**Calculated mean nearest-neighbour distance and surface energy for films with (010) faces**

For 7 films with (010) faces, the mean nearest-neighbour distance and surface energy were computed at the EAM level with LAMMPS 22 Jul 2025. The table gives the results.

| crystal | crystal structure | film | mean nearest-neighbour distance (Å) | surface energy (J/m²) |
|---|---|---|---|---|
| FeCo(010) | Cmme | 7.9 Å | 2.44 | 1.8 |
| NiCu5(010) | Cmmm | 15.9 Å | 2.53 | 1.5 |
| FeNiPd(010) | Imm2 | 7.0 Å | 2.54 | 1.7 |
| AgMo4(010) | Fmmm | 6.6 Å | 2.72 | 1.8 |
| TiTaMo2(010) | Imm2 | 4.4 Å | 2.73 | 1.9 |
| TaWMo(010) | Fmm2 | 6.9 Å | 2.74 | 2.3 |
| TaW(010) | Cmmm | 9.1 Å | 2.76 | 2.3 |

Crystals with a larger mean nearest-neighbour distance mostly have a higher surface energy as well. An exception appears between FeNiPd(010) (mean nearest-neighbour distance 2.54 Å, surface energy 1.7 J/m²) and FeCo(010) (mean nearest-neighbour distance 2.44 Å, surface energy 1.8 J/m²). The mean nearest-neighbour distance is larger for FeNiPd(010), but its surface energy is lower. The mean nearest-neighbour distance spans from 2.44 Å for FeCo(010) to 2.76 Å for TaW(010).